Density and lattice parameter c across crystals of space group P6_3/m that contain oxygen

Calculations with MACE-MPA-0+D3(BJ), run in MACE, supply the density and lattice parameter c of the 6 crystals of space group P6_3/m that contain oxygen in the table.

```
crystal   density (g/cm³)  c (Å)
Si3Sb2O9            4.041   9.36
Si3As2O9            3.245   9.42
Si3Bi2O9            5.533   9.63
Ge3Sb2O9            4.700   9.83
La2Si3O9            4.171  10.09
SiP2O7              2.872  12.07
```

In this set, the lattice parameter c does not follow the density in any recognizable way.